### Comparing maximum shift of a host atom, defect formation energy and outward shift of the neighbours across point defects in crystals that contain niobium

We used SevenNet 0.13.0 with SevenNet-l3i5 to calculate the maximum shift of a host atom, defect formation energy and outward shift of the neighbours of 10 point defects in crystals that contain niobium. The table shows what came out.

| crystal | crystal structure | defect | max. shift of a host atom (Å) | defect formation energy (eV) | mean outward shift of neighbours (Å) |
|---|---|---|---|---|---|
| Ta4Nb4CN3 | P3m1 | C-on-N antisite (site 3 of 3), cell of 48 atoms | 0.015 | 0.813 | 0.0 |
| TaNbC2 | R-3m | Nb-on-Ta antisite, cell of 28 atoms | 0.017 | 0.193 | 0.0 |
| TaNb5N6 | Pmm2 | Ta-on-Nb antisite (site 1 of 3), cell of 24 atoms | 0.026 | −0.203 | 0.0 |
| TiNbN2 | I4_1/amd | N vacancy, cell of 31 atoms | 0.062 | 1.955 | 0.0 |
| TiNbGe4 | F222 | Nb vacancy, cell of 35 atoms | 0.177 | 2.576 | −0.1 |
| NbIn3N4 | Pm-3m | Nb-on-In antisite, cell of 32 atoms | 0.301 | −2.699 | −0.1 |
| TiNbPb2O6 | P4/mmm | O vacancy (next to 2 Nb), cell of 29 atoms | 0.360 | 5.022 | −0.2 |
| NbSbO5 | Cc | O vacancy (next to 1 Nb and 2 Sb), cell of 27 atoms | 0.393 | 2.837 | 0.1 |
| Hf3NbO8 | Pmm2 | Hf vacancy (site 1 of 2), cell of 23 atoms | 0.565 | 9.675 | 0.2 |
| K3TaNb2O9 | Amm2 | Nb vacancy, cell of 29 atoms | 1.220 | 12.711 | −0.2 |

In general, the defect formation energy and the maximum shift of a host atom go up together, although not in every case. The C-on-N antisite in Ta4Nb4CN3 and the Nb-on-In antisite in NbIn3N4 depart from this pattern. The defect formation energy is higher for the C-on-N antisite in Ta4Nb4CN3 (0.813 eV) than for the Nb-on-In antisite in NbIn3N4 (−2.699 eV), yet the maximum shift of a host atom of the C-on-N antisite in Ta4Nb4CN3, at 0.015 Å, is smaller than the 0.301 Å found for the Nb-on-In antisite in NbIn3N4. The largest maximum shift of a host atom we found belongs to the Nb vacancy in K3TaNb2O9, at 1.220 Å. The smallest belongs to the C-on-N antisite in Ta4Nb4CN3, at 0.015 Å. The defect energies are for neutral defects, where atoms are exchanged with the pure elements.